# Germanium vacancies in crystals that contain tin: density of states near the Fermi level and defect formation energy

Collected here are 19 germanium vacancies in crystals that contain tin together with their density of states near the Fermi level and defect formation energy, as calculated in VASP with PBEsol.

```
crystal     crystal structure                                                defect  DOS within 0.4 eV of the Fermi level (states/eV per atom)  defect formation energy (eV)
SiGe2Sn3                 P3m1  Ge vacancy (next to 1 Ge and 3 Si), cell of 23 atoms                                                      0.302                         1.265
Ge4Sn                    Imm2            Ge vacancy (site 5 of 5), cell of 29 atoms                                                      0.271                         2.089
Si4Ge4SnC                  Cm            Ge vacancy (site 4 of 4), cell of 29 atoms                                                      0.267                         1.739
SiGe3Sn2                 P3m1  Ge vacancy (next to 1 Ge and 3 Si), cell of 23 atoms                                                      0.266                         1.456
Ge7Sn3                    R3m            Ge vacancy (site 2 of 7), cell of 29 atoms                                                      0.250                         2.057
Si3Ge5Sn2                 R3m            Ge vacancy (site 5 of 5), cell of 29 atoms                                                      0.245                         1.163
Ge5Sn                    P2/m            Ge vacancy (site 1 of 5), cell of 23 atoms                                                      0.244                         1.784
Si2Ge3Sn                 P3m1  Ge vacancy (next to 1 Si and 3 Sn), cell of 23 atoms                                                      0.242                         1.282
SiGe2Sn                   R3m  Ge vacancy (next to 3 Si and 1 Sn), cell of 27 atoms                                                      0.239                         1.412
Ge3Sn                    P3m1            Ge vacancy (site 2 of 9), cell of 35 atoms                                                      0.238                         2.006
Ge6SnC                   P3m1            Ge vacancy (site 4 of 6), cell of 31 atoms                                                      0.237                         2.079
Ge5Sn3                    R3m            Ge vacancy (site 4 of 5), cell of 31 atoms                                                      0.235                         1.695
Si3Ge4Sn                 P3m1  Ge vacancy (next to 1 Ge and 3 Sn), cell of 31 atoms                                                      0.204                         0.830
Si3Ge2SnC2                R3m            Ge vacancy (3-fold site), cell of 31 atoms                                                      0.200                         1.197
Si4Ge3Sn                 P3m1           Ge vacancy (next to 4 Si), cell of 31 atoms                                                      0.196                         3.080
GeSn2C                    R3m                          Ge vacancy, cell of 27 atoms                                                      0.195                        −0.652
Ge7Sn                    Amm2            Ge vacancy (site 2 of 5), cell of 31 atoms                                                      0.193                         1.623
Si3Ge3SnC                P3m1            Ge vacancy (site 2 of 3), cell of 31 atoms                                                      0.181                         2.696
Ge2Sn5C3                 P3m1            Ge vacancy (site 1 of 2), cell of 29 atoms                                                      0.170                        −1.181
```

Sorting the crystals by density of states near the Fermi level leaves their defect formation energy without any recognisable pattern. Among these crystals, the Ge vacancy in Ge2Sn5C3 has the lowest defect formation energy, −1.181 eV, and the Ge vacancy in Si4Ge3Sn the highest, 3.080 eV. The comparison of the Ge vacancy in GeSn2C with the Ge vacancy in Ge7Sn shows that a similar density of states near the Fermi level (0.195 states/eV per atom and 0.193 states/eV per atom) does not imply a similar defect formation energy (−0.652 eV and 1.623 eV).

The defects are neutral, and their energies refer to atoms exchanged with the pure elements.